Table of mean nearest-neighbour distance, density and formation energy for 13 crystals of space group P-6m2. The calculations were done in the unnamed plane-wave code with r2SCAN. Mean atomic mass comes straight from the formula, not from the calculations.

| crystal | mean nearest-neighbour distance (Å) | density (g/cm³) | mean atomic mass (u) | formation energy (eV/atom) |
|---|---|---|---|---|
| GaAlN2 | 1.906 | 4.96 | 31 | -0.92 |
| ZnGa2PbO6 | 2.030 | 7.06 | 51 | -1.20 |
| TiNi6Si4 | 2.280 | 6.60 | 47 | -0.59 |
| Nb6AlSiC4 | 2.297 | 6.92 | 55 | -0.66 |
| Ta6AlSnC4 | 2.314 | 13.00 | 107 | -0.59 |
| Be3Sn | 2.406 | 4.24 | 36 | 0.83 |
| ScAlSi | 2.575 | 3.12 | 33 | -0.50 |
| Ca3NbAs2C | 2.648 | 3.87 | 54 | -0.49 |
| LaAlGe | 2.760 | 5.58 | 80 | -0.79 |
| K2ZnCdAs2 | 2.880 | 3.98 | 68 | -0.54 |
| Ti12TlCd2Sn | 2.911 | 6.52 | 70 | -0.08 |
| TlAgTe | 3.042 | 7.86 | 147 | -0.24 |
| CaLiY6 | 3.563 | 3.66 | 73 | 0.19 |

Mean nearest-neighbour distance and formation energy tend to go up together here: where the mean nearest-neighbour distance is larger, the formation energy is mostly higher as well. Compare K2ZnCdAs2 with Be3Sn: mean nearest-neighbour distance is 2.880 Å and 2.406 Å, formation energy is -0.54 eV/atom and 0.83 eV/atom. So K2ZnCdAs2 has the larger mean nearest-neighbour distance but the lower formation energy.